The table below gives the minimum direct gaps of 15 crystals that contain sulfur, calculated with PBE in Quantum ESPRESSO. The geometries were taken from an earlier relaxation with PBEsol. The mean atomic mass is not a calculated result but follows from the formula. It should be borne in mind that calculations such as these do not establish whether the crystals can be made. Several exist only on paper.

| crystal | mean atomic mass (u) | minimum direct gap (eV) |
|---|---|---|
| CdSO4 (I-4) | 34.7 | 4.15 |
| Pb6SeS5 (P-6m2) | 123.5 | 1.26 |
| ScCu3S3 (R-3) | 47.4 | 1.14 |
| ScGa2InS6 (R3) | 49.2 | 1.44 |
| Pb2SeS (C2/m) | 131.4 | 0.30 |
| Cd5Se2S3 (R3m) | 81.6 | 0.65 |
| Cd6SeS5 (P3m1) | 76.1 | 0.83 |
| Pb5Te2Se2S (R3m) | 148.1 | 0.44 |
| Hf3TeSe4S (Cm) | 112.3 | 1.09 |
| Cd2HgSeS2 (Imm2) | 94.8 | 0.32 |
| NaLi2CuS2 (P-6m2) | 27.4 | 0.57 |
| Pb3TeSeS (I4mm) | 143.4 | 0.40 |
| NaIn5S8 (F-43m) | 61.0 | 0.51 |
| CdZnS2 (P3m1) | 60.5 | 1.45 |
| TiSO5 (Pnma) | 22.8 | 2.24 |

The values of minimum direct gap span the interval between Pb2SeS, with 0.30 eV, and CdSO4, with 4.15 eV. There is a general tendency for a larger minimum direct gap to be accompanied by a lower mean atomic mass. Compare Pb6SeS5 with NaLi2CuS2: the minimum direct gap is 1.26 eV for Pb6SeS5 and 0.57 eV for NaLi2CuS2, so larger for Pb6SeS5, whereas the mean atomic mass of Pb6SeS5, 123.5 u, is higher than that of NaLi2CuS2, 27.4 u.